UPET was used with PET-MAD-S 1.6 to calculate Debye temperature, Poisson's ratio and minimum optical phonon frequency. The calculations cover 15 crystals of space group Cm that contain phosphorus. The table below gives the results. Mean atomic masses are taken from the chemical formulas. They are not outputs of the calculations.

```
crystal     elastic Debye temperature (K)  Poisson's ratio  mean atomic mass (u)  min. optical phonon at Γ (cm⁻¹)
Sc3GaP4                            269.47            0.403                 41.06                             53.0
Al3GaIn2P6                         397.55            0.270                 47.18                             60.7
Al6SbAs3P2                         394.64            0.257                 47.53                             78.2
In2BAsP2                           352.72            0.272                 62.89                             66.1
WMoP3N                             532.78            0.205                 64.45                            158.5
Al2In4SbP5                         304.63            0.288                 65.82                             35.4
TaNbP4                             479.48            0.228                 66.29                            145.8
In3BAs2P2                          272.99            0.324                 70.88                             47.5
TaNb2P3                            494.82            0.230                 76.61                            135.2
TaNb3AsP3                          455.35            0.255                 78.44                            133.0
GaIn2As2P                          279.43            0.276                 80.03                             63.0
Ga6Sb3As2P                         292.41            0.243                 80.37                             48.3
In5As2P3                           259.13            0.304                 81.69                             52.5
In5SbAs3P                          231.25            0.302                 95.16                             43.9
AlGa3Bi3P                          224.07            0.254                111.76                             37.2
```

The minimum optical phonon frequency is highest for WMoP3N (158.5 cm⁻¹) and lowest for Al2In4SbP5 (35.4 cm⁻¹). The Debye temperature and the minimum optical phonon frequency mostly rise together. Where the Debye temperature is higher, the minimum optical phonon frequency is usually higher too. Al2In4SbP5 and In5As2P3 are an example of an exception. Although the Debye temperature of Al2In4SbP5 is higher, at 304.63 K against 259.13 K, its minimum optical phonon frequency is lower, at 35.4 cm⁻¹ against 52.5 cm⁻¹. Of the crystals in the table, 3 contain niobium. Their mean minimum optical phonon frequency is 138.0 cm⁻¹. For the rest the mean is 62.0 cm⁻¹.